Mean nearest-neighbour distance and band gap across crystals of three elements

Table entries give the mean nearest-neighbour distance and band gap for 10 crystals of three elements. These values come from GFN1-xTB calculations carried out in tblite.

```
crystal,structure,mean nearest-neighbour distance (Å),band gap (eV)
GeSnC14,P-4m2,1.6538,3.7
ZrSi5N8,I-4,1.7788,1.8
Si5PbC6,P31m,1.9509,2.8
AlB3P4,Imm2,1.9551,0.0
Pt8SeS7,P1,2.3674,0.2
TaSi4Ge5,I-4m2,2.4396,0.0
WSeS,Pm,2.4492,1.5
Mo3SnSe8,Imm2,2.5648,0.0
Pt4SeS3,Pm-3m,2.5916,0.0
Pt4Se3S,Pm-3m,2.6339,0.0
```

The table shows a tendency for the band gap to decrease as the mean nearest-neighbour distance increases. The tendency does not hold for WSeS and AlB3P4. Of the two, WSeS has the larger mean nearest-neighbour distance, at 2.4492 Å compared with 1.9551 Å. Its band gap, however, is larger: 1.5 eV compared with 0.0 eV. With mean nearest-neighbour distances of 1.9509 Å and 1.9551 Å, Si5PbC6 and AlB3P4 are close in mean nearest-neighbour distance. In band gap they are far apart, at 2.8 eV and 0.0 eV.